## Summary of band gap, effective electron mass and effective hole mass for crystals that contain magnesium

The following table gives the band gap, effective electron mass and effective hole mass of 7 crystals that contain magnesium, as calculated in VASP with LAK. The crystal structures had been relaxed with PBEsol before these calculations were run.

```
crystal            band gap (eV)  electron mass (mₑ)  hole mass (mₑ)
MgZn3TeS3 (P3m1)             1.1                 0.2             0.3
MgZn4Se5 (R3m)               2.5                 0.2             0.4
MgZn3Cd3Se7 (R3m)            1.8                 0.2             0.4
Mg3CdTe4 (Cm)                2.6                 0.2             0.4
MgZn2S3 (Imm2)               3.6                 0.2             0.5
MgCd2S3 (Pmn2_1)             2.5                 0.2             0.7
MgSc2O4 (I4/mmm)             3.0                 0.8             1.1
```

In most cases, a larger band gap goes together with a larger effective hole mass. Compare Mg3CdTe4 and MgCd2S3: the band gap is larger for Mg3CdTe4 (2.6 eV as opposed to 2.5 eV), yet the effective hole mass of Mg3CdTe4 is smaller, at 0.4 mₑ against 0.7 mₑ. At the upper end of the band gap values is MgZn2S3, with 3.6 eV. At the lower end is MgZn3TeS3, with 1.1 eV.